## Computed net spin moments per atom for crystals of space group P3m1

The net spin moments per atom reported here for 8 crystals of space group P3m1 are calculated values. They were obtained with VASP 6.6.1, using PBE. The structures used here were obtained from a previous relaxation with PBEsol. The mean atomic mass depends only on the chemical formula and is therefore not a result of the calculations.

```
crystal     mean atomic mass (u)  net moment per atom (μB)
CoCuAg                     76.78                      0.00
TiTa2NbCo8                 81.18                      0.25
AlCoAu                     94.30                      0.30
AlCoAg                     64.59                      0.33
AlCoCu                     49.82                      0.33
Mg3MnZn2O6                 29.55                      0.41
MnCdSe2                    81.32                      1.25
MnZnSe2                    69.56                      1.25
```

The mean atomic mass of TiTa2NbCo8 is 81.18 u, close to the 81.32 u of MnCdSe2, whereas the net spin moment per atom is 0.25 μB for TiTa2NbCo8 and 1.25 μB for MnCdSe2. The net spin moment per atom does not follow the mean atomic mass in any clear way for these crystals. Among the crystals in the table, 3 contain manganese. Their mean net spin moment per atom is 0.97 μB, while that of the others is 0.24 μB.